Unnamed-code calculations at the PBEsol level provide the maximum shift of a host atom, outward shift of the neighbours and defect formation energy listed here for 9 lead vacancies in crystals that contain oxygen.

```
crystal    crystal structure                                                               defect  max. shift of a host atom (Å)  mean outward shift of neighbours (Å)  defect formation energy (eV)
MoPbO4                I4_1/a                                         Pb vacancy, cell of 23 atoms                           0.67                                 0.228                           5.2
ZrTiPb2O6                 Cm                           Pb vacancy (site 1 of 2), cell of 29 atoms                           0.44                                 0.327                           4.5
HfPbO3                  Pbam                           Pb vacancy (8-fold site), cell of 39 atoms                           0.48                                 0.170                           4.2
PbO2                    Pbcn                                         Pb vacancy, cell of 23 atoms                           0.41                                 0.089                           9.8
ScNbPb2O6               Amm2                                         Pb vacancy, cell of 29 atoms                           0.68                                 0.234                           4.1
TiSnPb2O6               P4mm                                         Pb vacancy, cell of 39 atoms                           0.52                                 0.186                           4.4
ScTaPb2O6               Amm2                                         Pb vacancy, cell of 29 atoms                           0.65                                 0.240                           4.0
PbTiO3                  P4mm  Pb vacancy, +2% biaxial strain in the (001) plane, cell of 39 atoms                           0.16                                 0.088                           4.5
Sn3PbO4                    –                                  Pb vacancy, sheet, cell of 31 atoms                           1.10                                 0.050                           2.5
```

In most cases, the crystals whose defect formation energy is higher have a smaller maximum shift of a host atom. One exception is the Pb vacancy in MoPbO4: its defect formation energy is higher than that of the Pb vacancy in HfPbO3 (5.2 eV against 4.2 eV), yet its maximum shift of a host atom is larger (0.67 Å against 0.48 Å).